**Crystals of space group P-1: effective hole mass, lattice parameter b, volume per atom and band gap**

The data set covers 8 crystals of space group P-1. For each of them the table gives the effective hole mass, lattice parameter b, volume per atom and band gap, calculated with PBE+D3(BJ) in VASP.

```
crystal     hole mass (mₑ)  b (Å)  volume per atom (Å³)  band gap (eV)
In2SeS                 0.3  6.005                  24.6          0.711
Sn3Se2S4               0.7  6.449                  23.6          0.854
ReSeS                  1.0  6.564                  19.0          1.084
P2S3                   1.0  8.492                  22.1          1.710
As2S3                  1.2  8.528                  23.6          1.571
Cd3Br2Cl4              1.2  6.754                  26.5          2.953
As2Se3S11              1.3  9.552                  22.4          0.815
LiAgAu2Br8             1.7  6.680                  26.7          0.319
```

On the whole, a larger effective hole mass goes with a larger lattice parameter b in this table. LiAgAu2Br8 has a larger effective hole mass than As2S3 (1.7 mₑ against 1.2 mₑ), yet its lattice parameter b is smaller (6.680 Å against 8.528 Å). For the 4 crystals that contain selenium, the effective hole mass averages 0.8 mₑ, against 1.3 mₑ for the remaining ones. The effective hole mass ranges from 0.3 mₑ for In2SeS up to 1.7 mₑ for LiAgAu2Br8. With PBE+D3(BJ), calculated band gaps are usually below the measured ones.